### Maximum gap near the Fermi level and distance to the site's neighbours for a set of arsenic-doped crystals that contain tellurium

Here we compare 9 arsenic-doped crystals that contain tellurium. For each one the table gives the maximum gap near the Fermi level and distance to the site's neighbours. The values come from PBEsol calculations in VASP 6.6.1.

```
crystal      crystal structure                             defect  max. gap near the Fermi level (eV)  mean distance to neighbours (Å)
MgZn2Cd3Te6               P3m1         As-doped, cell of 36 atoms                                0.83                            2.535
Be4Te3Se                 P-43m         As-doped, cell of 32 atoms                                1.66                            2.220
Sc2GeTe4                     –  As-doped, sheet, cell of 28 atoms                                0.52                            2.792
Cd2TeSe                   P3m1         As-doped, cell of 36 atoms                                0.24                            2.572
MgZnTe2                  P-4m2         As-doped, cell of 32 atoms                                1.44                            2.484
PbTe                 rock salt         As-doped, cell of 32 atoms                                0.50                            3.022
MgCdTe2                   P3m1         As-doped, cell of 36 atoms                                1.18                            2.593
PbPTe3                       –  As-doped, sheet, cell of 30 atoms                                0.89                            2.571
GeSnSb4Te8                   –  As-doped, sheet, cell of 28 atoms                                0.36                            2.903
```

The maximum gap near the Fermi level ranges from 0.24 eV for As-doped Cd2TeSe to 1.66 eV for As-doped Be4Te3Se. Crystals with a larger maximum gap near the Fermi level mostly have a smaller distance to the site's neighbours. As-doped Cd2TeSe has a maximum gap near the Fermi level of 0.24 eV and a distance to the site's neighbours of 2.572 Å. As-doped Sc2GeTe4 has a larger maximum gap near the Fermi level, 0.52 eV. Its distance to the site's neighbours, 2.792 Å, is nonetheless larger. This pair goes against the trend. Another exception comes from As-doped MgCdTe2 and As-doped MgZn2Cd3Te6. The maximum gap near the Fermi level of As-doped MgCdTe2 is 1.18 eV, and that of As-doped MgZn2Cd3Te6 is 0.83 eV. So As-doped MgCdTe2 has the larger maximum gap near the Fermi level. Still, its distance to the site's neighbours of 2.593 Å is larger than the 2.535 Å of As-doped MgZn2Cd3Te6. Group the crystals. Those that contain magnesium (3 of them) average 1.15 eV in maximum gap near the Fermi level. The remaining ones average 0.69 eV.